For 11 crystals of space group P3m1 we collect here the minimum direct gaps, obtained from calculations with PBE+D2 in Quantum ESPRESSO 7.5. The crystal structures had been relaxed beforehand with PBE. The mean atomic mass is included for reference. It comes from the formula, not from the calculations.

```
crystal   minimum direct gap (eV)  mean atomic mass (u)
Al4Sb3As                      0.2                    69
AlInAsP                       0.6                    62
Al3SbAsP                      0.6                    51
MgCdS2                        1.9                    50
Al2AsP                        1.8                    40
NaCuCl2                       1.0                    39
B3SbP2                        1.5                    36
Si5Ge                         1.4                    36
Si4SnC5                       2.2                    29
Si4GeC5                       2.9                    25
SiC                           2.9                    20
```

Crystals with a higher mean atomic mass mostly show a smaller minimum direct gap, even if a few do not follow this pattern. Compare MgCdS2 with Si5Ge. Although MgCdS2 has the higher mean atomic mass (50 u versus 36 u), its minimum direct gap of 1.9 eV is larger than that of Si5Ge, which is 1.4 eV. Al3SbAsP and MgCdS2 have almost equal mean atomic mass, 51 u and 50 u, yet their minimum direct gap is quite different: 0.6 eV for the first and 1.9 eV for the second. The 3 crystals that contain carbon have a mean minimum direct gap of 2.7 eV, the others one of 1.1 eV.